Here we look at 10 crystals of two elements. Their elastic constant C13 and bulk modulus were calculated with HSE06, using the unnamed plane-wave code, and are collected in the table.

| crystal | C13 (GPa) | bulk modulus (GPa) |
|---|---|---|
| TaPd (P4/nmm) | 174 | 223.12 |
| IrPb (NiAs type) | 117 | 151.08 |
| CrNi4 (I4/m) | 217 | 240.65 |
| Lu2C (R-3m) | 22 | 78.63 |
| Cr2N (P-31m) | 284 | 331.97 |
| SrO (NiAs type) | 29 | 89.15 |
| ZnO (wurtzite) | 104 | 144.72 |
| TiO2 (rutile) | 172 | 241.38 |
| MgO (wurtzite) | 97 | 122.62 |
| AuPb (NiAs type) | 51 | 66.53 |

On the whole, a higher bulk modulus goes with a higher elastic constant C13 in this table. Check Lu2C and AuPb for yourself. Lu2C has the higher bulk modulus (78.63 GPa, against 66.53 GPa for AuPb), yet its elastic constant C13 (22 GPa) is lower than that of AuPb (51 GPa). The bulk modulus ranges from 66.53 GPa for AuPb up to 331.97 GPa for Cr2N.